## Calculated mean nearest-neighbour distance and density of states near the Fermi level of crystals that contain ruthenium

We look at 17 crystals that contain ruthenium in this table. The columns hold the mean nearest-neighbour distance and density of states near the Fermi level. Every value was calculated with VASP 6.6.1 using AM05.

```
crystal     structure  mean nearest-neighbour distance (Å)  DOS within 0.2 eV of the Fermi level (states/eV per atom)
Ta2PtRu        I4/mmm                                2.783                                                        0.7
ScRu        CsCl type                                2.743                                                        0.9
TaRuWMo         F-43m                                2.712                                                        0.8
TaNbRu2        P4/mmm                                2.692                                                        0.9
FeRu2Sn       Heusler                                2.656                                                        0.7
TiRu        CsCl type                                2.634                                                        0.3
Ti2NbRu4W        Pmmm                                2.625                                                        0.8
Ti2NbRu4Mo       Pmmm                                2.625                                                        0.8
AlCuRu2         I-4m2                                2.618                                                        1.0
Al2Ru            Cmcm                                2.566                                                        0.4
Ti3Ru4         I4/mmm                                2.560                                                        1.0
Al3Rh2Ru       P4/mmm                                2.555                                                        0.3
FeRu             R-3m                                2.552                                                        1.4
CoNiPtRu3        P4mm                                2.546                                                        1.4
Al3NiCuRu        Amm2                                2.516                                                        0.4
RuWCN          P6_3mc                                2.053                                                        0.6
CrRuCN         P6_3mc                                1.983                                                        0.7
```

For Ta2PtRu the mean nearest-neighbour distance is 2.783 Å. No crystal in the table goes above that. For CrRuCN it is 1.983 Å, and none goes below. In this table, knowing the density of states near the Fermi level of a crystal tells you little about its mean nearest-neighbour distance. The two are not clearly linked.